### Computed mean nearest-neighbour distance, density and formation energy for crystals of space group P4/mmm that contain oxygen

Here are 11 crystals of space group P4/mmm that contain oxygen, each with its mean nearest-neighbour distance, density and formation energy as calculated using PBE in VASP.

\begin{tabular}{lrrr}
\hline
crystal & mean nearest-neighbour distance (Å) & density (g/cm³) & formation energy (eV/atom) \\
\hline
YBi2BrO4 & 2.431 & 7.541 & -2.024 \\
ZnCdO2 & 2.294 & 7.169 & -1.052 \\
CaOsSO2 & 2.233 & 6.200 & -1.225 \\
BaCaSn2O6 & 2.218 & 6.042 & -2.148 \\
Sr3Ta2SnO9 & 2.204 & 7.134 & -2.637 \\
LiAlSn2O6 & 2.152 & 4.747 & -1.223 \\
ZrTiSn2O6 & 2.151 & 5.822 & -2.261 \\
LaTi2AgO6 & 2.103 & 6.074 & -2.743 \\
Ca2NbVO6 & 2.095 & 4.354 & -2.779 \\
Y2TiMnO6 & 2.052 & 5.495 & -2.710 \\
Lu2ScAlO6 & 2.031 & 7.558 & -3.000 \\
\hline
\end{tabular}

The mean nearest-neighbour distance and the formation energy move together for most of these crystals, a larger mean nearest-neighbour distance generally coming with a higher formation energy. The trend is not without exceptions. The mean nearest-neighbour distance of YBi2BrO4 is larger than that of LiAlSn2O6, 2.431 Å compared with 2.152 Å, but the formation energy of YBi2BrO4 is lower: −2.024 eV/atom against −1.223 eV/atom. No crystal in the table has a formation energy above that of ZnCdO2, which comes to −1.052 eV/atom, and none falls below that of Lu2ScAlO6, at −3.000 eV/atom.